Crystals of space group Imm2 that contain carbon: calculated lattice parameter a and formation energy

The table lists 8 crystals of space group Imm2 that contain carbon with their lattice parameter a and formation energy, calculated with PBE in CP2K. The mean atomic mass was obtained from the chemical formula rather than from the calculations.

| crystal | a (Å) | formation energy (eV/atom) | mean atomic mass (u) |
|---|---|---|---|
| Cd2ReC2 | 2.94 | 1.054 | 87.0 |
| Cd2WC2 | 3.07 | 1.016 | 86.5 |
| TaSi2Ge2C | 3.13 | 0.290 | 65.7 |
| TaSi2C3 | 3.15 | 0.071 | 45.5 |
| Si2Ge2PbC | 3.16 | 0.431 | 70.1 |
| Si4SnPbC4 | 3.16 | 0.299 | 48.6 |
| Ge9C | 3.93 | 0.221 | 66.6 |
| Ti2Mo2CN | 4.20 | -0.641 | 52.3 |

A higher mean atomic mass tends to go with a higher formation energy in this table. For Ge9C and Si4SnPbC4, the mean atomic mass is 66.6 u and 48.6 u, and the formation energy is 0.221 eV/atom and 0.299 eV/atom. Here the crystal with the higher mean atomic mass has the lower formation energy, against the tendency.